Films that contain phosphorus compared by band gap and electron affinity

None of the values in this table are measured. The band gap and electron affinity of these 9 films that contain phosphorus come from PBEsol calculations carried out in Quantum ESPRESSO.

```
crystal           crystal structure                   film  band gap (eV)  electron affinity (eV)
Hg2P3Cl(001)                   C2/c                  3.7 Å            1.9                   3.449
Al3SbAsP(010)                    Cm                  4.1 Å            1.8                   3.818
AlP(11-20)                 wurtzite                 13.5 Å            1.7                   4.076
GaP(11-20)                 wurtzite                  9.6 Å            1.5                   3.959
AlGa4As4P(100)                I-4m2                  4.0 Å            1.5                   3.845
AlIn2Sb2P(11-20)               P3m1                  4.4 Å            1.5                   3.739
Al2GaP3(010)                   Imm2                 17.4 Å            1.0                   4.506
Ga4AsPN2(11-20)                   –  7 Å, P at the surface            0.6                   4.489
InBP2(11-20)                    R3m                  9.1 Å            0.2                   4.537
```

As a rule, the crystals with a larger electron affinity have a smaller band gap, though the rule is not strict. AlP(11-20) and AlGa4As4P(100) run against this: AlP(11-20) has the larger electron affinity (4.076 eV against 3.845 eV), yet its band gap is larger (1.7 eV against 1.5 eV). Of all the crystals listed, InBP2(11-20) has the largest electron affinity (4.537 eV) and Hg2P3Cl(001) the smallest (3.449 eV).